# Computed elastic constant C11, formation energy, elastic constant C13 and Young's modulus of crystals of space group R-3m

The elastic constant C11, formation energy, elastic constant C13 and Young's modulus in the following table are calculated values. They were obtained with PET-OMat-S in UPET 0.3.1 for 12 crystals of space group R-3m.

| crystal | C11 (GPa) | formation energy (eV/atom) | C13 (GPa) | Young's modulus (GPa) |
|---|---|---|---|---|
| CdPbTe2 | 59 | -0.346 | 31.54 | 40.0 |
| Pb2TeS | 67 | -0.463 | 32.01 | 53.3 |
| LuTaP2Cl2 | 97 | -0.597 | 45.46 | 46.1 |
| K4CuP2 | 30 | -0.292 | 8.31 | 21.7 |
| Ta5W2C7 | 540 | -0.376 | 227.42 | 428.7 |
| Hf5Al2C3 | 301 | -0.801 | 74.36 | 258.2 |
| TiWSi2 | 200 | 0.002 | 128.56 | 123.5 |
| Sr10As5Br4Cl | 55 | -1.660 | 14.66 | 37.6 |
| Ta3Al4C6 | 397 | -0.318 | 108.26 | 334.4 |
| Co3RuSi8 | 230 | -0.398 | 125.69 | 160.5 |
| HfNbGe2 | 182 | -0.358 | 124.72 | 104.2 |
| Ge5Te3Se2 | 84 | -0.120 | 33.51 | 74.1 |

Of all crystals in the table, TiWSi2 has the highest formation energy (0.002 eV/atom), and Sr10As5Br4Cl has the lowest formation energy (-1.660 eV/atom). The elastic constant C13 does not follow the formation energy in any clear way here.